**Computed values for crystals of space group R3: elastic constant C33 and transverse speed of sound**

Below are the elastic constant C33 and transverse speed of sound of 9 crystals of space group R3. None of these numbers comes from experiment. They were all calculated in UPET at the PET-OMat-S level. These results say nothing about whether each crystal can be made. A few of them are known only on paper.

| crystal | C33 (GPa) | transverse speed of sound (km/s) |
|---|---|---|
| ScBBi2O6 | 60.7 | 2.14 |
| Ge3Sn3N8 | 262.9 | 3.06 |
| VIn3O6 | 210.4 | 3.02 |
| AlFe3O6 | 301.3 | 4.45 |
| Mg2TiGeO6 | 247.4 | 4.38 |
| LiNbTeO6 | 241.2 | 4.23 |
| Li2TiWO6 | 119.1 | 2.59 |
| Li2TaSbO6 | 286.1 | 4.09 |
| Fe3TeO6 | 159.2 | 3.01 |

- A rough rule holds in this set. A higher transverse speed of sound tends to come with a higher elastic constant C33. Treat it as a tendency only.
- Not every pair follows the trend. For Mg2TiGeO6 the transverse speed of sound is 4.38 km/s and the elastic constant C33 is 247.4 GPa. For Li2TaSbO6 they are 4.09 km/s and 286.1 GPa. So Mg2TiGeO6 has the higher transverse speed of sound, but its elastic constant C33 is lower.
- The transverse speed of sound of Ge3Sn3N8 is 3.06 km/s. That of Fe3TeO6 is 3.01 km/s, almost the same. The elastic constant C33 values are 262.9 GPa and 159.2 GPa. These differ clearly.
- For AlFe3O6 the elastic constant C33 is 301.3 GPa. No crystal in the table goes above that. For ScBBi2O6 it is 60.7 GPa, and none goes below.